9 crystals that contain bismuth were calculated with PET-OMAD-S in UPET. The table gives their elastic constant C12 and elastic constant C11.

| crystal | structure | C12 (GPa) | C11 (GPa) |
|---|---|---|---|
| ZnPd2Bi | Heusler | 117.2 | 129 |
| Nb2BiSbS4 | P-3m1 | 61.9 | 139 |
| Zr4Bi4C | I4/mmm | 44.3 | 81 |
| Al2InBiAs2 | P3m1 | 39.5 | 76 |
| NbBiTe2 | P-3m1 | 39.3 | 91 |
| Ga3BiP2 | I-4m2 | 36.9 | 101 |
| LuYBiAs | R3m | 36.6 | 91 |
| CaLaBi | I4/mmm | 35.9 | 52 |
| InBiS2 | P3m1 | 19.9 | 16 |

Nb2BiSbS4 has the highest elastic constant C11 in the table, 139 GPa, and InBiS2 the lowest, 16 GPa. Where the elastic constant C12 is higher, the elastic constant C11 is usually higher too. Compare Zr4Bi4C with Ga3BiP2: elastic constant C12 44.3 GPa and 36.9 GPa, elastic constant C11 81 GPa and 101 GPa. Here the higher elastic constant C12 comes with the lower elastic constant C11.